## Results for crystals with the wurtzite structure: lattice parameter c and volume per atom

For 13 crystals with the wurtzite structure, the lattice parameter c and volume per atom were calculated with rev-vdW-DF2, using VASP, and are collected in the table below.

```
crystal  c (Å)  volume per atom (Å³)
GaN       5.22                  11.6
GeSe      5.84                  28.6
YCl       9.32                  25.5
SnO       5.48                  20.1
CuS       6.25                  17.4
BP        5.30                  11.7
NiSe      6.58                  18.6
CdO       5.76                  16.7
SiC       5.07                  10.5
PaN       6.56                  18.2
InN       5.76                  15.8
BeS       5.66                  14.4
CdTe      7.62                  35.4
```

The largest volume per atom belongs to CdTe, at 35.4 Å³. The smallest volume per atom belongs to SiC, at 10.5 Å³. Crystals with a larger volume per atom tend to have a larger lattice parameter c as well, though not without exception. Not every pair follows the tendency. GeSe has the larger volume per atom (28.6 Å³, compared with 18.6 Å³ for NiSe), yet its lattice parameter c is smaller (5.84 Å, compared with 6.58 Å).